Here 16 point defects in crystals that contain nitrogen are set side by side by their change in volume per atom and distance to the site's neighbours. Every value was computed with PET-OMat-S using UPET 0.3.1.

\begin{tabular}{lrrrr}
\hline
crystal & crystal structure & defect & change in volume (\%) & mean distance to neighbours (Å) \\
\hline
Sr3CrN3 & P6\_3/m & Cu-doped, cell of 28 atoms & -2.64 & 2.06 \\
Zr2N & rutile & 12.5\% Nb & -1.90 & 2.21 \\
Sn3N4 & Fd-3m & Ga-doped, cell of 28 atoms & -1.35 & 2.05 \\
AlBSbN & R3m & Si-doped, cell of 28 atoms & -0.24 & 1.93 \\
GeSn5N8 & F-43m & 5\% Sb & -0.13 & 2.04 \\
Ta3NbN4O4 & Cm & Mo-doped, cell of 48 atoms & -0.09 & 2.05 \\
V2W5N7 & Amm2 & 7.14\% C & 0.14 & 2.18 \\
Ga2InN3 & P3m1 & 8.33\% Mg & 0.38 & 2.11 \\
ZrHf7N8 & P-6m2 & 12.5\% C & 1.04 & 2.27 \\
Zr3CN & R3c & 12.5\% S & 1.79 & 2.48 \\
GaInN2 & I-42d & Pb-doped, cell of 32 atoms & 3.18 & 2.20 \\
Hf3Ge3N8 & P-6 & Bi-doped, cell of 28 atoms & 3.88 & 2.21 \\
Ti2CrCN2 & P-3m1 & S-doped, cell of 24 atoms & 3.96 & 2.34 \\
CuBC4N4 & P-43m & Ag-doped, cell of 40 atoms & 4.40 & 2.23 \\
GaBPN & Pmn2\_1 & Hg-doped, cell of 32 atoms & 5.47 & 2.24 \\
GaW3N & Pm-3m & 25\% S & 6.04 & 2.24 \\
\hline
\end{tabular}

Broadly speaking, a larger distance to the site's neighbours goes hand in hand with a larger change in volume per atom in this table. The trend does not always hold. Zr2N with 12.5% Nb has a larger distance to the site's neighbours than Mo-doped Ta3NbN4O4 (2.21 Å against 2.05 Å), yet its change in volume per atom is smaller: -1.90 % compared with -0.09 %. A second exception involves Zr3CN with 12.5% S and Ag-doped CuBC4N4: Zr3CN with 12.5% S has the larger distance to the site's neighbours, 2.48 Å against 2.23 Å, yet its change in volume per atom is smaller, at 1.79 % compared with 4.40 % for Ag-doped CuBC4N4. Cu-doped Sr3CrN3 has the smallest change in volume per atom in the table (-2.64 %), and GaW3N with 25% S the largest (6.04 %). Taken as a group, the 4 crystals that contain gallium reach an average change in volume per atom of 3.77 %, whereas the rest average 0.74 %. Close as Zr2N with 12.5% Nb and Ag-doped CuBC4N4 are in distance to the site's neighbours (2.21 Å and 2.23 Å), they stand well apart in change in volume per atom: -1.90 % for Zr2N with 12.5% Nb, 4.40 % for Ag-doped CuBC4N4.